Density and volume per atom in a set of crystals that contain aluminium

The density and volume per atom shown for the following 18 crystals that contain aluminium were obtained by calculation, with PBEsol as the method and the unnamed code as the code.

```
crystal               density (g/cm³)  volume per atom (Å³)
Sc3Al3GaB5N12 (P31m)             3.75                   9.4
TaAlO4 (C2/c)                    8.01                   9.4
AlCo (CsCl type)                 6.34                  11.2
LiAl2Pd (Heusler)                5.03                  13.8
NbAl6Mo (Cmmm)                   4.78                  15.2
Al2InAsN2 (P3m1)                 4.78                  15.7
AlB3As4 (P-43m)                  4.71                  15.8
Al2Re (P6_3/mmc)                 8.23                  16.1
AlAg3 (Cu3Au type)               8.97                  16.2
AlAs (NiAs type)                 4.70                  18.0
LiAlNi4Se8 (F-43m)               5.76                  18.5
YAl3 (Fm-3m)                     3.61                  19.5
LiAlS2 (I-42d)                   2.08                  19.6
AlGa4SbP4 (Cm)                   4.23                  21.7
Al5In2Sb2As5 (R3m)               4.50                  25.9
AlGa2InSb2As2 (Pm)               5.20                  26.9
AlInTe2 (I4/mcm)                 5.70                  28.9
AlCd2AgTe4 (Pm)                  5.63                  32.1
```

- The highest density in the table belongs to AlAg3, at 8.97 g/cm³, and the lowest to LiAlS2, at 2.08 g/cm³.
- The density does not follow the volume per atom in any clear way across this set.
- The relation used here is simple: density is the mean atomic mass, in u, divided by the volume per atom, in Å³, times 1.6605 for g/cm³.
- Compare AlB3As4 (volume per atom 15.8 Å³, density 4.71 g/cm³) with Al2Re (volume per atom 16.1 Å³, density 8.23 g/cm³): the first property is nearly equal, the second is not.